## Status of the mean nearest-neighbour distance and density calculations for crystals of space group Cmcm

The table below lists the mean nearest-neighbour distance and density I have calculated so far for 15 crystals of space group Cmcm, using MACE-MPA-0 in MACE 0.3.16. The column of mean atomic mass is derived from the formula of each crystal rather than calculated.

\begin{tabular}{lrrr}
\hline
crystal & mean nearest-neighbour distance (Å) & density (g/cm³) & mean atomic mass (u) \\
\hline
Li4GeO4 & 1.88 & 3.0 & 18.27 \\
NaBF4 & 1.57 & 2.4 & 18.30 \\
NaMgPO3 & 1.89 & 2.7 & 21.04 \\
LiNbO3 & 1.93 & 3.4 & 29.57 \\
CoB & 1.98 & 7.4 & 34.87 \\
Co2NiSi6 & 2.32 & 4.9 & 38.34 \\
HfVH3 & 1.85 & 9.0 & 46.49 \\
SrLa2O4 & 2.42 & 5.8 & 61.35 \\
ZrGe2 & 2.70 & 7.2 & 78.83 \\
CoRu & 2.43 & 10.7 & 80.00 \\
HgIrO3 & 2.10 & 10.5 & 88.16 \\
LaGe & 3.12 & 6.0 & 105.77 \\
ZrSn2 & 2.98 & 7.9 & 109.55 \\
Hf3AlN & 2.37 & 11.5 & 115.29 \\
ZrPb2 & 3.12 & 11.0 & 168.54 \\
\hline
\end{tabular}

- As far as I can see, the mean atomic mass tends to follow the density: where the density is higher, the mean atomic mass is usually higher too.
- The trend does not hold for HfVH3 and LaGe. Although the density of HfVH3 is higher (9.0 g/cm³ compared with 6.0 g/cm³), its mean atomic mass of 46.49 u is lower than the 105.77 u of LaGe.
- The volume per atom explains why LaGe is less dense than HfVH3 even with heavier atoms. For LaGe it is 29.219 Å³, for HfVH3 only 8.533 Å³. Density is the mean atomic mass divided by this volume, so the larger volume of LaGe decides the comparison.
- Replacing one element by the members below it in its group raises the density at every step: ZrGe2 7.2 g/cm³, ZrSn2 7.9 g/cm³, ZrPb2 11.0 g/cm³.
- I find the highest density for Hf3AlN, at 11.5 g/cm³, and the lowest density for NaBF4, at 2.4 g/cm³.